The values in the table were obtained from PBEsol calculations in Quantum ESPRESSO 7.5 and cover the band gap and formation energy of 10 crystals of four elements. No calculation was needed for the mean atomic mass, which followed from the formula.

| crystal | structure | mean atomic mass (u) | band gap (eV) | formation energy (eV/atom) |
|---|---|---|---|---|
| TiAl3WSn | Fdd2 | 72 | 0.00 | 0.04 |
| Co2Ni4PdPt | P2/m | 82 | 0.00 | 0.03 |
| MnCoNi5Pd | Pmm2 | 64 | 0.00 | 0.01 |
| AlIn5As5P | Pm | 84 | 0.00 | -0.23 |
| MgAg2GeS4 | Aem2 | 55 | 0.72 | -0.54 |
| HfTiNiSi2 | I-4m2 | 68 | 0.00 | -0.58 |
| Sc2GaInN4 | I4/mmm | 41 | 0.19 | -0.98 |
| MgZn4Cd3O8 | R-3m | 47 | 0.21 | -1.37 |
| ZrHfSi2O8 | Amm2 | 38 | 2.86 | -2.75 |
| Sc2ZrPbO6 | I-42m | 48 | 2.71 | -2.88 |

A higher mean atomic mass tended to go with a smaller band gap in this set. Comparing MgAg2GeS4 with Sc2GaInN4 went against the tendency: the mean atomic mass of MgAg2GeS4 was higher (55 u against 41 u), yet its band gap was larger (0.72 eV against 0.19 eV). Splitting the table gave a mean band gap of 1.93 eV for the 3 crystals that contain oxygen and of 0.13 eV for the rest.

Band gaps calculated with PBEsol are usually smaller than measured ones.